Below are mean nearest-neighbour distance, formation energy and density of states near the Fermi level for 11 crystals that contain tungsten. The values come from PBE+D3(BJ) calculations run in VASP. The mean atomic mass is not a calculated result. It follows from the formula.

| crystal | mean nearest-neighbour distance (Å) | formation energy (eV/atom) | mean atomic mass (u) | DOS within 0.2 eV of the Fermi level (states/eV per atom) |
|---|---|---|---|---|
| TaWTe2S2 (P-6m2) | 2.6009 | −0.61 | 114.0 | 0.61 |
| In2W2PC (Amm2) | 2.4269 | 0.23 | 106.7 | 0.53 |
| VWTeS3 (P3m1) | 2.4347 | −0.71 | 76.4 | 0.42 |
| NbWS4 (P-6m2) | 2.4347 | −1.04 | 67.5 | 0.42 |
| NbWSe2S2 (Pm) | 2.4724 | −0.87 | 83.1 | 0.40 |
| WPbSe2N2 (P4mm) | 2.2873 | 0.20 | 96.2 | 0.33 |
| TaWMoS6 (Cm) | 2.4115 | −1.04 | 72.6 | 0.32 |
| NbWN2Cl2 (Cm) | 2.1838 | −0.57 | 62.6 | 0.30 |
| NbWBr2N2 (Cm) | 2.2354 | −0.40 | 77.4 | 0.30 |
| HfWSe4 (P-6m2) | 2.6050 | −0.79 | 113.0 | 0.17 |
| WMoS2O2 (P-6m2) | 2.2328 | −1.30 | 62.7 | 0.12 |

As a rule, where the mean nearest-neighbour distance is larger, the mean atomic mass is higher too. NbWS4 and WPbSe2N2 go against this. NbWS4 has the larger mean nearest-neighbour distance (2.4347 Å against 2.2873 Å), yet its mean atomic mass is lower: 67.5 u against 96.2 u. Compare In2W2PC (mean nearest-neighbour distance 2.4269 Å, mean atomic mass 106.7 u) with VWTeS3 (mean nearest-neighbour distance 2.4347 Å, mean atomic mass 76.4 u). Close in the first, clearly apart in the second. 2.6050 Å for HfWSe4 is the largest mean nearest-neighbour distance listed. The smallest is 2.1838 Å, for NbWN2Cl2.